## Calculated values of effective electron mass, volume per atom, effective hole mass and formation energy for a set of crystals of three elements

Each row below is one of 10 crystals of three elements, with its effective electron mass, volume per atom, effective hole mass and formation energy as calculated by VASP 6.6.1 using PBE+D3(BJ).

| crystal | structure | electron mass (mₑ) | volume per atom (Å³) | hole mass (mₑ) | formation energy (eV/atom) |
|---|---|---|---|---|---|
| LiAsO2 | P3m1 | 1.1 | 12.9 | 0.445 | -1.43 |
| WMo3O8 | P-6m2 | 0.7 | 11.5 | 0.556 | -1.90 |
| Sn5Se7S3 | Cm | 0.3 | 24.7 | 0.728 | -0.41 |
| CuAgCl2 | P-4m2 | 0.3 | 19.5 | 2.721 | -0.29 |
| Be2I3Br | Cm | 0.9 | 31.9 | 2.116 | -0.89 |
| ZnPbTe2 | P-6m2 | 0.1 | 36.3 | 0.448 | -0.11 |
| W4TeS7 | P3m1 | 0.5 | 18.2 | 0.944 | -0.81 |
| W3TeS5 | Cm | 0.5 | 18.8 | 0.775 | -0.79 |
| Zn8Se3S5 | P3m1 | 0.1 | 20.6 | 0.408 | -0.77 |
| SnPF | P3m1 | 0.6 | 20.3 | 0.312 | -0.69 |

As a rule of thumb for this set, the larger the effective electron mass, the lower the formation energy, with some exceptions. An example that goes the other way: the effective electron mass of Sn5Se7S3 (0.3 mₑ) is larger than that of Zn8Se3S5 (0.1 mₑ), and still Sn5Se7S3 has a higher formation energy, -0.41 eV/atom compared with -0.77 eV/atom. If you sort by formation energy, ZnPbTe2 comes out on top with -0.11 eV/atom, while WMo3O8 sits at the bottom with -1.90 eV/atom.